### Computed Debye temperature and Young's modulus for crystals that contain oxygen

Using PBEsol in VASP, we calculated the Debye temperature and Young's modulus of 11 crystals that contain oxygen, and the results are collected in the table below.

| crystal | elastic Debye temperature (K) | Young's modulus (GPa) |
|---|---|---|
| CO2 (P4_32_12) | 1086 | 306.42 |
| SrCaNb2O6 (Fm-3m) | 542 | 203.08 |
| SrTiO3 (P4/mbm) | 691 | 290.52 |
| PNO (I2_12_12_1) | 622 | 116.98 |
| TaNbP2O10 (P4mm) | 537 | 172.27 |
| Mg4ZnCdO6 (Pm) | 646 | 228.81 |
| ZrGe2SnO8 (C222) | 468 | 152.98 |
| Zn4Te3O (P-43m) | 206 | 49.50 |
| Ta2O5 (C2/m) | 261 | 65.30 |
| Mg4ZnCdO6 (P2/m) | 631 | 218.92 |
| WS2O (P4/mmm) | 416 | 162.49 |

CO2 has the highest Young's modulus in the table, 306.42 GPa, and Zn4Te3O the lowest Young's modulus, 49.50 GPa. As a loose trend, the Young's modulus is higher in those crystals whose Debye temperature is higher. One pair that breaks the pattern is PNO and TaNbP2O10. Although PNO has a higher Debye temperature (622 K, compared with 537 K for TaNbP2O10), its Young's modulus is lower (116.98 GPa, compared with 172.27 GPa).